# Films with (0001) faces: mean nearest-neighbour distance and density of states near the Fermi level

This table holds calculated mean nearest-neighbour distance and density of states near the Fermi level for 8 films with (0001) faces. The method is PBE, the program VASP 6.6.1.

| crystal | crystal structure | film | mean nearest-neighbour distance (Å) | DOS within 0.2 eV of the Fermi level (states/eV per atom) |
|---|---|---|---|---|
| NiIr2(0001) | – | 13 Å, Ir at the surface | 2.5768 | 1.46 |
| Pd(0001) | hcp | 4.6 Å | 2.7682 | 2.39 |
| GaAlP2(0001) | – | 13 Å, Al at the surface | 2.3463 | 0.65 |
| Ni(0001) | hcp | 4.1 Å | 2.4439 | 1.92 |
| Hf3Sb(0001) | P6_3/mmc | 10.3 Å | 3.0189 | 0.76 |
| Sc3Cd(0001) | P6_3/mmc | 10.4 Å | 3.1326 | 1.85 |
| Rb3Bi(0001) | P6_3/mmc | 17.4 Å | 3.8267 | 0.13 |
| Co2Ir(0001) | – | 12 Å, Ir at the surface | 2.4720 | 1.02 |

The highest density of states near the Fermi level in the table belongs to Pd(0001), 2.39 states/eV per atom, the lowest to Rb3Bi(0001), 0.13 states/eV per atom. Here the density of states near the Fermi level says little about the mean nearest-neighbour distance.